The table lists 12 crystals that contain potassium with their volume per atom and transverse speed of sound. All values were calculated with PBE in SIESTA.

```
crystal          structure  volume per atom (Å³)  transverse speed of sound (km/s)
K4HBr3               Pm-3m                 35.60                             1.815
Cs3KCl4              Pm-3m                 41.32                             1.677
CsK3Cl4              Pm-3m                 36.00                             1.934
KYF4                  R-3m                 16.53                             2.868
KNa3I4               Pm-3m                 37.26                             1.522
KNiF3     cubic perovskite                 13.42                             3.114
KSbO3                  R-3                 16.49                             2.650
K2AgAuO4               P-1                 16.12                             2.143
RbKH2                 R-3m                 25.55                             2.141
K2O           antifluorite                 22.26                             2.558
RbK3H4               Pm-3m                 24.47                             2.408
K2LiSb                Cmcm                 36.20                             1.927
```

The transverse speed of sound and the volume per atom tend to move in opposite directions. Where the transverse speed of sound is higher, the volume per atom is mostly smaller. KYF4 is an exception. Its transverse speed of sound is higher than that of K2AgAuO4 (2.868 km/s against 2.143 km/s). Yet its volume per atom, 16.53 Å³, is larger than that of K2AgAuO4, 16.12 Å³. At the top of the range lies KNiF3, with a transverse speed of sound of 3.114 km/s. At the bottom lies KNa3I4, with 1.522 km/s.